**Data on crystals with the antifluorite structure: minimum direct gap, minimum optical phonon frequency, maximum zone-centre phonon frequency without LO shift and lattice parameter a**

Listed here are 7 crystals with the antifluorite structure together with their minimum direct gap, minimum optical phonon frequency, maximum zone-centre phonon frequency without LO shift and lattice parameter a, which were computed with LDA using VASP.

| crystal | minimum direct gap (eV) | min. optical phonon at Γ (cm⁻¹) | max. phonon at Γ, no LO shift (cm⁻¹) | a (Å) |
|---|---|---|---|---|
| Rb2S | 2.436 | 86.09 | 160.9 | 7.53 |
| K2Se | 2.294 | 127.47 | 133.3 | 7.47 |
| K2S | 2.607 | 133.74 | 181.6 | 7.20 |
| K2O | 2.650 | 164.20 | 233.0 | 6.20 |
| Na2S | 2.497 | 198.47 | 220.7 | 6.38 |
| Li2S | 4.422 | 355.70 | 400.1 | 5.57 |
| Li2O | 5.846 | 481.38 | 561.0 | 4.50 |

The minimum direct gap is largest for Li2O, at 5.846 eV, and smallest for K2Se, at 2.294 eV. There is a general tendency for the minimum direct gap to be larger in crystals whose maximum zone-centre phonon frequency without LO shift is higher. Na2S and K2S go against this: Na2S has the higher maximum zone-centre phonon frequency without LO shift of the two (220.7 cm⁻¹ against 181.6 cm⁻¹), yet its minimum direct gap is smaller (2.497 eV against 2.607 eV).